This table collects calculated values for 8 films with (11-20) faces. The properties shown are work function, density of states near the Fermi level and mean nearest-neighbour distance, and every value comes from PBEsol calculations in VASP.

| crystal | crystal structure | film | work function (eV) | DOS within 0.2 eV of the Fermi level (states/eV per atom) | mean nearest-neighbour distance (Å) |
|---|---|---|---|---|---|
| NiPt(11-20) | WC type | 6.7 Å | 5.00 | 1.60 | 2.47 |
| PtRu(11-20) | WC type | 6.9 Å | 5.10 | 1.51 | 2.58 |
| CoPt(11-20) | R-3m | 8.0 Å | 4.96 | 1.29 | 2.51 |
| CrB2(11-20) | P6/mmm | 7.4 Å | 5.61 | 0.61 | 1.87 |
| LuB2(11-20) | – | 10 Å, Lu at the surface | 3.45 | 0.41 | 2.03 |
| NiPdSi4(11-20) | R-3m | 7.9 Å | 4.71 | 0.29 | 2.36 |
| TaB2(11-20) | P6/mmm | 7.7 Å | 4.82 | 0.24 | 1.98 |
| CaSi2(11-20) | CdI2 type | 11.6 Å | 3.99 | 0.22 | 2.60 |

As a rule, crystals with a higher density of states near the Fermi level also have a larger work function, though the rule does not hold in every case. One exception is given by NiPt(11-20) and CrB2(11-20), with values of density of states near the Fermi level of 1.60 states/eV per atom and 0.61 states/eV per atom and values of work function of 5.00 eV and 5.61 eV. Here the crystal with the higher density of states near the Fermi level, NiPt(11-20), has the smaller work function.

We find another exception in LuB2(11-20) and TaB2(11-20). Although the density of states near the Fermi level is higher for LuB2(11-20) (0.41 states/eV per atom) than for TaB2(11-20) (0.24 states/eV per atom), the work function of LuB2(11-20), 3.45 eV, is smaller than that of TaB2(11-20), which is 4.82 eV. If we pick out the 3 crystals that contain platinum, their mean density of states near the Fermi level comes to 1.47 states/eV per atom. The others have a mean density of states near the Fermi level of 0.35 states/eV per atom.